For 12 titanium vacancies, the outward shift of the neighbours, maximum shift of a host atom and defect formation energy were calculated with PET-MAD-S 1.6 in UPET and are given in the table.

```json
[
  {"crystal": "Zr2HfTiN4", "crystal structure": "R3m", "defect": "Ti vacancy, cell of 31 atoms", "mean outward shift of neighbours (Å)": 0.10, "max. shift of a host atom (Å)": 0.10, "defect formation energy (eV)": 2.894},
  {"crystal": "Ti2O", "crystal structure": "CdI2 type", "defect": "Ti vacancy, cell of 26 atoms", "mean outward shift of neighbours (Å)": 0.10, "max. shift of a host atom (Å)": 0.10, "defect formation energy (eV)": 2.558},
  {"crystal": "ZrTi3N4", "crystal structure": "Pm-3m", "defect": "Ti vacancy, cell of 31 atoms", "mean outward shift of neighbours (Å)": 0.09, "max. shift of a host atom (Å)": 0.10, "defect formation energy (eV)": 2.949},
  {"crystal": "TiNb2CN2", "crystal structure": "I4mm", "defect": "Ti vacancy, cell of 29 atoms", "mean outward shift of neighbours (Å)": 0.08, "max. shift of a host atom (Å)": 0.12, "defect formation energy (eV)": 3.183},
  {"crystal": "ZrTi2CN2", "crystal structure": "I4mm", "defect": "Ti vacancy (next to 4 C and 2 N), cell of 29 atoms", "mean outward shift of neighbours (Å)": 0.08, "max. shift of a host atom (Å)": 0.17, "defect formation energy (eV)": 5.603},
  {"crystal": "TiC", "crystal structure": "rock salt", "defect": "Ti vacancy, cell of 31 atoms", "mean outward shift of neighbours (Å)": 0.06, "max. shift of a host atom (Å)": 0.06, "defect formation energy (eV)": 8.943},
  {"crystal": "Ti8CN3", "crystal structure": "P-4m2", "defect": "Ti vacancy (site 3 of 4), cell of 23 atoms", "mean outward shift of neighbours (Å)": 0.03, "max. shift of a host atom (Å)": 0.17, "defect formation energy (eV)": 4.402},
  {"crystal": "TiSiGe", "crystal structure": "F222", "defect": "Ti vacancy (next to 4 Ge and 6 Si), cell of 35 atoms", "mean outward shift of neighbours (Å)": -0.03, "max. shift of a host atom (Å)": 0.18, "defect formation energy (eV)": 3.532},
  {"crystal": "TiWSi4", "crystal structure": "F222", "defect": "Ti vacancy, cell of 35 atoms", "mean outward shift of neighbours (Å)": -0.04, "max. shift of a host atom (Å)": 0.10, "defect formation energy (eV)": 3.281},
  {"crystal": "Ti3MoSi4", "crystal structure": "Pmmm", "defect": "Ti vacancy (site 1 of 3), −1.5% biaxial strain in the (010) plane, cell of 31 atoms", "mean outward shift of neighbours (Å)": -0.04, "max. shift of a host atom (Å)": 0.19, "defect formation energy (eV)": 1.536},
  {"crystal": "Hf2Ti5IrSi8", "crystal structure": "Pm", "defect": "Ti vacancy (site 4 of 5), cell of 31 atoms", "mean outward shift of neighbours (Å)": -0.07, "max. shift of a host atom (Å)": 0.15, "defect formation energy (eV)": 2.535},
  {"crystal": "TiTaSi4", "crystal structure": "Amm2", "defect": "Ti vacancy, cell of 29 atoms", "mean outward shift of neighbours (Å)": -0.10, "max. shift of a host atom (Å)": 0.19, "defect formation energy (eV)": 2.922}
]
```

The Ti vacancy in TiC has the highest defect formation energy of the table, 8.943 eV, and the Ti vacancy in Ti3MoSi4 the lowest, 1.536 eV. The defect formation energy and the maximum shift of a host atom do not appear to be related in any clear way here.

The mean defect formation energy is 5.533 eV for the 4 crystals that contain carbon and 2.776 eV for all others in the table. Despite almost equal values of defect formation energy, 2.949 eV for the Ti vacancy in ZrTi3N4 and 2.922 eV for the Ti vacancy in TiTaSi4, the maximum shift of a host atom is 0.10 Å for the one and 0.19 Å for the other. Only neutral defects are considered, and the pure elements serve as the source and sink of the exchanged atoms.